For 15 crystals of two elements, the isotopically pure lattice thermal conductivity at 300 K, elastic constant C13 and elastic constant C11 listed here come from calculations with PET-MAD-S 1.6, carried out in UPET.

\begin{tabular}{lrrrr}
\hline
crystal & structure & lattice thermal conductivity at 300 K, single isotopes (W/(m K)) & C13 (GPa) & C11 (GPa) \\
\hline
GeTe & R3m & 4.42 & 19 & 83 \\
GeO2 & P3\_121 & 6.73 & 24 & 58 \\
SiSn & R-3m & 14.11 & 28 & 106 \\
SiGe & wurtzite & 200.98 & 33 & 151 \\
MgSe & wurtzite & 25.53 & 34 & 73 \\
Si11Ge & P3m1 & 82.69 & 36 & 165 \\
SiC & P3m1 & 452.98 & 37 & 460 \\
Si5Sn & P3m1 & 48.19 & 38 & 139 \\
SiGe & R-3m & 67.25 & 39 & 149 \\
Si5Ge & P3m1 & 79.47 & 40 & 164 \\
BN & wurtzite & 1191.31 & 45 & 914 \\
Si3Ge & P-4m2 & 94.15 & 58 & 160 \\
AlN & wurtzite & 279.63 & 97 & 379 \\
SiO2 & I4\_1/amd & 78.82 & 144 & 497 \\
SnO2 & rutile & 45.46 & 147 & 252 \\
\hline
\end{tabular}

At one end of the range stands BN, whose isotopically pure lattice thermal conductivity at 300 K of 1191.31 W/(m K) is the highest here. At the other end is GeTe, with 4.42 W/(m K). Broadly speaking, a higher elastic constant C11 goes hand in hand with a higher isotopically pure lattice thermal conductivity at 300 K in this table. The comparison between SiO2 and SiGe (wurtzite) breaks the pattern. The elastic constant C11 is 497 GPa for SiO2 and 151 GPa for SiGe (wurtzite), but the isotopically pure lattice thermal conductivity at 300 K of SiO2, 78.82 W/(m K), is lower than the 200.98 W/(m K) found for SiGe (wurtzite).